# Films with (111) faces: maximum atomic spin moment and work function

Here we look at 14 films with (111) faces. The table shows their maximum atomic spin moment and work function. We calculated these values with PBEsol, using GPAW 26.7.0.

\begin{tabular}{lrrrr}
\hline
crystal & crystal structure & film & max. spin moment of an atom (μB) & work function (eV) \\
\hline
TaNi2Si3(111) & – & 12 Å, Ta at the surface & 0.5 & 3.963 \\
Fe(111) & bcc & 5.6 Å & 2.7 & 4.120 \\
MgZr6Ti(111) & – & 10 Å, Ti at the surface & 0.1 & 4.278 \\
MgTi2Ag9(111) & – & 7 Å, Ti at the surface & 1.1 & 4.365 \\
Mn3Ge(111) & Cu3Au type & 10.4 Å & 1.8 & 4.745 \\
Fe3Pd(111) & Cu3Au type & 4.2 Å & 2.7 & 4.838 \\
CrAu3(111) & Cu3Au type & 7.0 Å & 3.5 & 4.929 \\
Fe3Ni(111) & Cu3Au type & 6.0 Å & 2.7 & 5.094 \\
Co3Pd2(111) & – & 10 Å, Pd at the surface & 1.8 & 5.102 \\
FePd3(111) & Cu3Au type & 4.4 Å & 3.2 & 5.137 \\
Co3Mo(111) & Cu3Au type & 6.1 Å & 0.7 & 5.176 \\
Co(111) & fcc & 12.0 Å & 1.7 & 5.205 \\
Ni(111) & – & 10 Å, Ni at the surface & 0.7 & 5.229 \\
Ni2Cu3(111) & – & 10 Å, Ni at the surface & 0.3 & 5.292 \\
\hline
\end{tabular}

The work function does not rise or fall in any clear way with the maximum atomic spin moment. For these crystals, the two seem unrelated. Which crystal has the largest work function? The answer is Ni2Cu3(111), with 5.292 eV. The smallest work function is found for TaNi2Si3(111), with 3.963 eV. Some crystals contain cobalt. There are 3 of them. On average, their work function is 5.161 eV. For the others, the average is 4.726 eV.